Calculated effective electron mass and band gap for crystals that contain nitrogen

Listed below are the effective electron mass and band gap of 18 crystals that contain nitrogen, as calculated with r2SCAN in VASP. For the geometry, we used structures that had already been relaxed with PBEsol.

\begin{tabular}{lrr}
\hline
crystal & electron mass (mₑ) & band gap (eV) \\
\hline
Sc2Al2InN5 (R3m) & 0.627 & 1.7 \\
Lu2AsN (P3m1) & 0.286 & 1.2 \\
Mg2SiSnN4 (I-4) & 0.273 & 2.6 \\
Na2LiN3O6 (Imm2) & 3.834 & 2.5 \\
SrCa3Zn2N4 (Amm2) & 1.259 & 1.0 \\
MgIn2GeN4 (I-4) & 0.142 & 1.3 \\
Y3Te3N (P-62m) & 0.265 & 0.3 \\
Zr3Si3N8 (P-6) & 0.480 & 2.5 \\
MgGa2GeN4 (I-4) & 0.202 & 2.5 \\
B4As2PN (P-42m) & 0.324 & 0.4 \\
Mg3NCl3 (Pm-3m) & 0.273 & 3.2 \\
Sc2AlGaInN5 (Imm2) & 0.491 & 1.9 \\
Sc2GaInN4 (R-3m) & 0.621 & 2.1 \\
Sc6AlInN8 (Cm) & 0.348 & 0.9 \\
Sn3N4 (P31c) & 0.127 & 0.7 \\
Al5GaN6 (P31m) & 0.299 & 4.4 \\
Ga3AlN4 (Pm) & 0.221 & 2.9 \\
Hf3SiGe2N8 (C2/m) & 0.490 & 1.6 \\
\hline
\end{tabular}

If you sort the crystals by band gap, the effective electron mass does not rise or fall in any clear pattern. Na2LiN3O6 has the largest effective electron mass of all entries (3.834 mₑ), while Sn3N4 has the smallest (0.127 mₑ).